# Data on ionisation energy, minimum direct gap and electron affinity for films with (110) faces

Listed below are 10 films with (110) faces with their ionisation energy, minimum direct gap and electron affinity, all calculated with r2SCAN in GPAW. Before the calculations, each structure was relaxed with PBE.

<table>
<tr><th>crystal</th><th>crystal structure</th><th>film</th><th>ionisation energy (eV)</th><th>minimum direct gap (eV)</th><th>electron affinity (eV)</th></tr>
<tr><td>CsH(110)</td><td>CsCl type</td><td>10.9 Å</td><td>2.988</td><td>3.26</td><td>0.4</td></tr>
<tr><td>ScAl2GaN4(110)</td><td>P4mm</td><td>4.3 Å</td><td>4.324</td><td>1.41</td><td>2.9</td></tr>
<tr><td>SiGe(110)</td><td>zinc blende</td><td>21.8 Å, H-capped</td><td>4.583</td><td>1.07</td><td>3.6</td></tr>
<tr><td>ZrGeTe4(110)</td><td>Cmc2_1</td><td>11.5 Å</td><td>4.889</td><td>0.63</td><td>4.3</td></tr>
<tr><td>InCuTe2(110)</td><td>I-42d</td><td>8.9 Å</td><td>4.896</td><td>0.93</td><td>4.0</td></tr>
<tr><td>GaAs(110)</td><td>zinc blende</td><td>12.2 Å</td><td>5.203</td><td>1.27</td><td>3.9</td></tr>
<tr><td>AlCuTe2(110)</td><td>I-42d</td><td>10.8 Å</td><td>5.229</td><td>1.50</td><td>4.1</td></tr>
<tr><td>SiC(110)</td><td>zinc blende</td><td>6.2 Å, H-capped</td><td>5.362</td><td>2.88</td><td>2.5</td></tr>
<tr><td>GaP(110)</td><td>zinc blende</td><td>7.8 Å</td><td>5.664</td><td>2.18</td><td>4.1</td></tr>
<tr><td>NaCl(110)</td><td>rock salt</td><td>6.0 Å</td><td>6.398</td><td>4.82</td><td>1.6</td></tr>
</table>

Crystals with a larger minimum direct gap mostly have a smaller electron affinity, though there are exceptions. For GaP(110) (minimum direct gap 2.18 eV, electron affinity 4.1 eV) and SiGe(110) (minimum direct gap 1.07 eV, electron affinity 3.6 eV), the tendency fails: the larger minimum direct gap belongs to GaP(110), yet its electron affinity is larger. Averaged over the 3 crystals that contain tellurium, the minimum direct gap is 1.02 eV. For the rest, it is 2.41 eV. At 4.82 eV, the minimum direct gap of NaCl(110) is the largest listed. ZrGeTe4(110) sits at the other end with 0.63 eV.